Films with (100) faces: calculated ionisation energy, minimum direct gap and electron affinity

For 14 films with (100) faces, the ionisation energy, minimum direct gap and electron affinity were calculated with SCAN, using GPAW, and are summarised in the table. The geometries were taken from an earlier relaxation with PBE.

```
crystal            crystal structure                    film  ionisation energy (eV)  minimum direct gap (eV)  electron affinity (eV)
Si3Ge2Sn(100)                   Imm2         4.1 Å, H-capped                     5.0                     1.76                    3.27
Al2Ga3As5(100)                  Imm2                   4.1 Å                     5.6                     1.97                    3.67
Ga4In2SbAsP4(100)                  –  8 Å, Sb at the surface                     5.2                     1.47                    3.83
Ga2InAsP2(100)                     –  8 Å, As at the surface                     5.4                     1.63                    3.90
Al2Ga3AsP4(100)                 Imm2                   7.9 Å                     5.7                     1.62                    4.10
AlGa4P5(100)                    Imm2                   7.8 Å                     5.7                     1.62                    4.13
GeSn(100)                       Pmm2        11.0 Å, H-capped                     4.6                     0.34                    4.26
GaAlP2(100)                    P-4m2                  17.5 Å                     5.8                     1.85                    4.36
Ga2AsP(100)                     C2/m                  13.1 Å                     4.8                     0.34                    4.44
TiO2(100)                       C2/m                  11.7 Å                     7.9                     3.42                    4.64
GaInN2(100)                   Pmn2_1                  10.2 Å                     5.7                     1.04                    4.69
GaIn2N3(100)                   I-4m2                   5.2 Å                     5.4                     0.75                    4.77
LiAgF2(100)                   Pmn2_1                   9.4 Å                     6.2                     1.94                    4.77
Ga2O3(100)                      C2/m                  18.2 Å                     7.4                     2.51                    4.94
```

Crystals with a larger minimum direct gap tend to have a higher ionisation energy as well, though not without exceptions. An exception is seen for Si3Ge2Sn(100) and GaInN2(100): Si3Ge2Sn(100) has the larger minimum direct gap of the two (1.76 eV against 1.04 eV), yet its ionisation energy is lower (5.0 eV against 5.7 eV). The highest ionisation energy in the table is found for TiO2(100) (7.9 eV), the lowest for GeSn(100) (4.6 eV).